Crystals of space group R-3m: calculated transverse speeds of sound

The values in the table below are the transverse speeds of sound of 16 crystals of space group R-3m, calculated with PET-MAD-S 1.6 using UPET 0.3.1. I included the mean atomic mass, though it comes from the formula alone and not from the calculations.

```
crystal    transverse speed of sound (km/s)  mean atomic mass (u)
LiAu4                                  1.22                158.96
CuAuSn                                 1.29                126.41
PtSnO2                                 1.63                 86.45
AlGaRh2                                3.05                 75.63
GaAs                                   2.68                 72.32
Zr3Hf2N5                               3.67                 70.07
Cs2CdPbF6                              1.91                 69.94
MgPd                                   1.88                 65.36
Y2In5N7                                3.54                 60.71
GaP                                    3.51                 50.35
KLuF4                                  2.42                 48.34
RbClF2                                 1.90                 39.73
Sc3InN4                                5.01                 38.21
Y2Sc5N7                                5.50                 35.76
Sr3P2O8                                3.25                 34.83
Sc3AlN4                                6.16                 27.23
```

The transverse speed of sound tends to move opposite to the mean atomic mass, in the sense that crystals whose mean atomic mass is higher mostly have a lower transverse speed of sound. Zr3Hf2N5 and RbClF2 go against the trend. With a mean atomic mass of 70.07 u, Zr3Hf2N5 lies above RbClF2 at 39.73 u, while its transverse speed of sound is higher, at 3.67 km/s against 1.90 km/s.

The same happens with AlGaRh2 and MgPd. At 75.63 u, AlGaRh2 has a higher mean atomic mass than MgPd (65.36 u), but its transverse speed of sound (3.05 km/s) is still higher than that of MgPd (1.88 km/s). Averaged over the 3 crystals that contain scandium, the transverse speed of sound is 5.56 km/s, compared with 2.46 km/s for the rest.